Crystals that contain selenium compared by band gap and formation energy

For 9 crystals that contain selenium we calculated the band gap and formation energy with PBE, running Quantum ESPRESSO 7.5, and the results are summarised below.

| crystal | structure | band gap (eV) | formation energy (eV/atom) |
|---|---|---|---|
| Sr4SeS3 | Pm-3m | 2.4 | -2.13 |
| MgZn3Se4 | Pmm2 | 1.4 | -0.83 |
| Mg6Te3SeS2 | P-62m | 1.1 | -1.02 |
| LiSbTeSe | P3m1 | 0.8 | -0.52 |
| AlGa3Se6 | Cm | 0.7 | -0.55 |
| SrZrAu2Se4 | Imm2 | 0.0 | -0.78 |
| CrSe | NiAs type | 0.0 | -0.30 |
| BiSbTe2Se | Imm2 | 0.0 | -0.04 |
| PdSeS | P2_13 | 0.0 | -0.21 |

BiSbTe2Se has the highest formation energy in the table (-0.04 eV/atom), and Sr4SeS3 the lowest formation energy (-2.13 eV/atom). On the whole, the band gap is smaller where the formation energy is higher. Not every pair fits. LiSbTeSe has a formation energy of -0.52 eV/atom and SrZrAu2Se4 one of -0.78 eV/atom, yet the band gap of LiSbTeSe (0.8 eV) is larger than that of SrZrAu2Se4 (0.0 eV).

Band gaps calculated with PBE are usually smaller than measured ones.